# Volume per atom, Debye temperature and shear modulus for a set of crystals that contain lutetium

The table lists the volume per atom, Debye temperature and shear modulus of 10 crystals that contain lutetium, calculated with LDA in GPAW.

```
crystal      structure  volume per atom (Å³)  elastic Debye temperature (K)  shear modulus (GPa)
LuHgSn    half-Heusler                25.016                          56.41                    3
LuB2            P6/mmm                10.593                         645.84                  194
Lu2VPO8          I-4m2                11.683                         464.80                   66
LuPdSb    half-Heusler                21.505                         270.45                   53
LuZn         CsCl type                19.277                         249.86                   42
LuZnSn    half-Heusler                21.164                         222.85                   32
LaLuV2O8         I-4m2                13.308                         401.52                   46
LuYV2O8          I-4m2                12.413                         463.06                   57
LuBSe3            R-3c                22.850                         240.97                   26
LuTiRu2        Heusler                15.388                         350.64                   78
```

- Crystals with a higher Debye temperature tend to have a smaller volume per atom, though not without exception.
- Compare LuPdSb with LuZn: the Debye temperature is higher for LuPdSb (270.45 K) than for LuZn (249.86 K), while the volume per atom of LuPdSb (21.505 Å³) is larger than that of LuZn (19.277 Å³). This is an exception to the tendency.
- The highest Debye temperature belongs to LuB2, at 645.84 K. The lowest Debye temperature belongs to LuHgSn, at 56.41 K.